# Poisson's ratio, volume per atom, Young's modulus and bulk modulus for a set of crystals that contain gold

The table below lists the Poisson's ratio, volume per atom, Young's modulus and bulk modulus of 9 crystals that contain gold, calculated with PET-OMat-S in UPET.

| crystal | Poisson's ratio | volume per atom (Å³) | Young's modulus (GPa) | bulk modulus (GPa) |
|---|---|---|---|---|
| Au7Pd (Fm-3m) | 0.45 | 17.6 | 42.0 | 140.2 |
| BaTaAl4Au4 (P4mm) | 0.44 | 20.2 | 27.1 | 81.0 |
| Zn2AuIrGe2 (R3m) | 0.42 | 18.5 | 47.8 | 95.5 |
| NiCuAuSn (Pmm2) | 0.39 | 15.7 | 75.2 | 117.0 |
| Mg2InAu (Pmm2) | 0.38 | 21.0 | 38.3 | 53.9 |
| Na3Au (Fm-3m) | 0.38 | 25.1 | 14.2 | 19.1 |
| BaGa4Au3 (P4/mmm) | 0.37 | 22.4 | 48.8 | 60.9 |
| RbGa6Au4 (P-6m2) | 0.34 | 20.4 | 60.0 | 61.4 |
| Zn2AlAuTe4 (I-42m) | 0.31 | 30.2 | 50.8 | 44.7 |

The Poisson's ratio ranges from 0.31 for Zn2AlAuTe4 to 0.45 for Au7Pd. Crystals with a larger volume per atom mostly have a lower Poisson's ratio.

This does not hold for Na3Au and RbGa6Au4. Although Na3Au has a larger volume per atom, 25.1 Å³ against 20.4 Å³, its Poisson's ratio of 0.38 is higher than the 0.34 of RbGa6Au4. BaTaAl4Au4 and NiCuAuSn go against the tendency as well: BaTaAl4Au4 has the larger volume per atom (20.2 Å³ against 15.7 Å³), yet its Poisson's ratio of 0.44 is higher than the 0.39 of NiCuAuSn. Compare BaTaAl4Au4 and RbGa6Au4. Their volumes per atom are 20.2 Å³ and 20.4 Å³, nearly equal, but their Poisson's ratios are 0.44 and 0.34.